The maximum atomic spin moment, density of states near the Fermi level and change in volume per atom of 9 point defects in crystals that contain iron were calculated with PBE, using VASP, and are collected in the table.

```
crystal   crystal structure                                           defect  max. spin moment of an atom (μB)  DOS within 0.4 eV of the Fermi level (states/eV per atom)  change in volume (%)
Fe3Ni2               P4/mmm                                         12.5% Pt                               2.7                                                       0.83                  2.78
CrFeN2                 P3m1                                          12.5% S                               1.5                                                       0.73                  3.30
FePd3            Cu3Au type                       Cr-doped, cell of 32 atoms                               3.3                                                       1.04                  0.32
LuFe2           cubic Laves                                         12.5% Sc                               1.8                                                       0.93                 -0.93
Li3FeN2                Ibam                       Ag-doped, cell of 24 atoms                               1.2                                                       0.39                  6.49
FeNiPdPt               Pmmm                                           25% Ge                               3.2                                                       0.96                  1.83
Fe                   I4/mmm  6.25% Ni, +3% biaxial strain in the (001) plane                               2.5                                                       0.93                  1.02
FeCo2Ni                Cmmm                                         12.5% Al                               2.6                                                       1.10                  0.63
Fe2As                P4/nmm                                           25% Ge                               2.5                                                       0.97                  0.12
```

At 1.10 states/eV per atom, the density of states near the Fermi level of FeCo2Ni with 12.5% Al is the highest in the table. That of Ag-doped Li3FeN2, 0.39 states/eV per atom, is the lowest. There is a general tendency for the change in volume per atom to decrease as the density of states near the Fermi level increases. FeCo2Ni with 12.5% Al and LuFe2 with 12.5% Sc go against this: FeCo2Ni with 12.5% Al has the higher density of states near the Fermi level (1.10 states/eV per atom against 0.93 states/eV per atom), yet its change in volume per atom is larger (0.63 % against -0.93 %).